**Films that contain tantalum: work function and density of states near the Fermi level**

We list below the work function and density of states near the Fermi level of 14 films that contain tantalum. None of these numbers is measured: all come from SCAN calculations run in GPAW 26.7.0. Before these calculations, the structures were relaxed with a different method, PBE.

```
crystal	crystal structure	film	work function (eV)	DOS within 0.2 eV of the Fermi level (states/eV per atom)
TaC(001)	rock salt	11.2 Å	3.640	0.310
TaNb2C3(001)	I4/mmm	20.2 Å	3.623	0.313
TaN(11-20)	–	10 Å, Ta at the surface	4.620	0.402
Ta5Mo2N7(11-20)	–	10 Å, Mo at the surface	4.573	0.451
Ta5As3P2(100)	–	9 Å, P at the surface	4.796	0.536
TiTaSi4(001)	–	9 Å, Ta at the surface	4.247	0.581
Ta5Ge2As3(100)	–	9 Å, Ge at the surface	4.765	0.599
Ta5Si2As3(100)	–	9 Å, Si at the surface	4.718	0.621
TaNb2Si6(0001)	–	13 Å, Ta at the surface	4.297	0.633
TiTaSi2(100)	–	7 Å, Ti at the surface	4.147	0.648
TiTa2NbSi4(100)	–	7 Å, Nb at the surface	4.146	0.677
Ta2Au(001)	–	10 Å, Au at the surface	5.107	0.889
Ta2Mo(001)	Fmmm	13.6 Å	4.737	0.927
TaV(100)	Cmmm	9.6 Å	3.751	1.027
```

The work function is largest for Ta2Au(001), at 5.107 eV, and smallest for TaNb2C3(001), at 3.623 eV. We find no clear connection between the work function and the density of states near the Fermi level of these crystals.